# Results for crystals with the hcp structure: c-axis product of resistivity and mean free path, Drude plasma energy, density and lattice parameter a

Each of the 7 crystals with the hcp structure in the table was calculated with LDA in VASP, and the rows give the resulting c-axis product of resistivity and mean free path, Drude plasma energy, density and lattice parameter a.

| crystal | c-axis product of resistivity and mean free path (×10⁻¹⁶ Ω m²) | Drude plasma energy (eV) | density (g/cm³) | a (Å) |
|---|---|---|---|---|
| Ir | 2.7 | 9.462 | 22.73 | 2.72 |
| Al | 4.4 | 12.882 | 2.80 | 2.81 |
| Ru | 3.7 | 9.069 | 12.79 | 2.68 |
| Ti | 9.2 | 4.064 | 4.93 | 2.86 |
| In | 6.0 | 10.393 | 7.68 | 3.24 |
| Zn | 7.4 | 9.368 | 7.97 | 2.58 |
| Fe | 3.2 | 7.249 | 9.69 | 2.41 |

In the c-axis product of resistivity and mean free path column, the top value is found for Ti and the bottom value for Ir, 9.2 ×10⁻¹⁶ Ω m² and 2.7 ×10⁻¹⁶ Ω m² respectively. The density and the c-axis product of resistivity and mean free path move mostly in opposite directions: a higher density usually goes with a smaller c-axis product of resistivity and mean free path. Compare Zn with Al: although Zn has the higher density, 7.97 g/cm³ as opposed to 2.80 g/cm³, its c-axis product of resistivity and mean free path (7.4 ×10⁻¹⁶ Ω m²) is larger than that of Al (4.4 ×10⁻¹⁶ Ω m²).